The table below lists the change in volume per atom and distance to the site's neighbours of 11 point defects in crystals that contain gallium, all calculated with LDA in VASP 6.6.1.

| crystal | crystal structure | defect | change in volume (%) | mean distance to neighbours (Å) |
|---|---|---|---|---|
| YAlGaN3 | Cm | Si-doped, cell of 36 atoms | -1.45 | 1.7592 |
| Ga2InN3 | P3m1 | Fe-doped, cell of 24 atoms | 0.03 | 1.9572 |
| Ga2AsP | Pm | C-doped, cell of 24 atoms | -4.97 | 2.0198 |
| AlGa2InO6 | R3 | Ti-doped, cell of 40 atoms | -0.82 | 2.0454 |
| Ga2PN | P-4m2 | O-doped, cell of 32 atoms | 0.68 | 2.1254 |
| Al7GaN8 | Cm | 12.5% Si | 10.01 | 2.2842 |
| Al2GaInO6 | P-3m1 | 5.56% Cl | 5.98 | 2.3596 |
| GaIn3N4 | Pm | 25% Si | 14.43 | 2.4870 |
| AlGa2AsP2 | P3m1 | 25% Sn | 5.62 | 2.6248 |
| MnGaPt | P6_3/mmc | 25% Ti | 1.37 | 2.7903 |
| GaInBi2 | P-4m2 | 25% Sn | 2.45 | 3.2690 |

The change in volume per atom was largest for GaIn3N4 with 25% Si (14.43 %) and smallest for C-doped Ga2AsP (-4.97 %). A larger distance to the site's neighbours tended to go with a larger change in volume per atom in this table. Against this tendency, the change in volume per atom of MnGaPt with 25% Ti (1.37 %) was smaller than that of Al7GaN8 with 12.5% Si (10.01 %), even though MnGaPt with 25% Ti had the larger distance to the site's neighbours (2.7903 Å against 2.2842 Å). GaInBi2 with 25% Sn and GaIn3N4 with 25% Si also went against the trend. GaInBi2 with 25% Sn had the larger distance to the site's neighbours of the two (3.2690 Å against 2.4870 Å), but its change in volume per atom was smaller, at 2.45 % against 14.43 % for GaIn3N4 with 25% Si.